Here 17 crystals that contain vanadium are set side by side by their density, formation energy and mean nearest-neighbour distance. Every value was computed with r2SCAN using VASP 6.6.1.

| crystal | structure | density (g/cm³) | formation energy (eV/atom) | mean nearest-neighbour distance (Å) |
|---|---|---|---|---|
| TiVGa5 | Pmc2_1 | 6.7 | -0.341 | 2.6655 |
| V3Rh12Sb | Im-3m | 11.3 | -0.376 | 2.6494 |
| V4Fe4Bi3Sb | P-43m | 9.7 | 0.222 | 2.5248 |
| TaVNi6 | P2_1/m | 10.6 | -0.264 | 2.4724 |
| VGe2B | P3m1 | 5.6 | 0.337 | 2.2008 |
| HfTaVC2 | R3m | 11.5 | -0.698 | 2.1598 |
| TiVC2 | P4/mmm | 5.4 | -0.787 | 2.1095 |
| Ti3VC2N2 | R3m | 5.3 | -1.368 | 2.1033 |
| HfV3N4 | I4/mmm | 8.5 | -1.335 | 2.0869 |
| Ta3NbV2N3 | P1 | 11.5 | -1.021 | 2.0739 |
| Li4V2WMoO8 | P-1 | 6.5 | -2.198 | 2.0303 |
| Hf3VO8 | Cmmm | 8.4 | -3.538 | 1.9961 |
| VWB4 | Pmmm | 9.3 | -0.414 | 1.9320 |
| Mg2VInO6 | Cc | 4.3 | -2.483 | 1.8970 |
| HfTiV4H8 | I-4 | 6.7 | -0.335 | 1.8162 |
| TaV3O10 | P1 | 5.5 | -2.617 | 1.7463 |
| LiVPO5 | C2/m | 2.7 | -2.515 | 1.6387 |

Broadly speaking, a larger mean nearest-neighbour distance goes hand in hand with a higher formation energy in this table. The trend does not always hold. Ti3VC2N2 has a larger mean nearest-neighbour distance than HfTiV4H8 (2.1033 Å against 1.8162 Å), yet its formation energy is lower: -1.368 eV/atom compared with -0.335 eV/atom. Also at odds with the trend are TiVGa5 and VGe2B. The mean nearest-neighbour distance of TiVGa5 is larger (2.6655 Å against 2.2008 Å for VGe2B), and yet VGe2B shows a formation energy of 0.337 eV/atom while that of TiVGa5 is -0.341 eV/atom, so it is TiVGa5 whose formation energy is lower. Hf3VO8 has the lowest formation energy in the table (-3.538 eV/atom), and VGe2B the highest (0.337 eV/atom). Close as VWB4 and Mg2VInO6 are in mean nearest-neighbour distance (1.9320 Å and 1.8970 Å), they stand well apart in formation energy: -0.414 eV/atom for VWB4, -2.483 eV/atom for Mg2VInO6.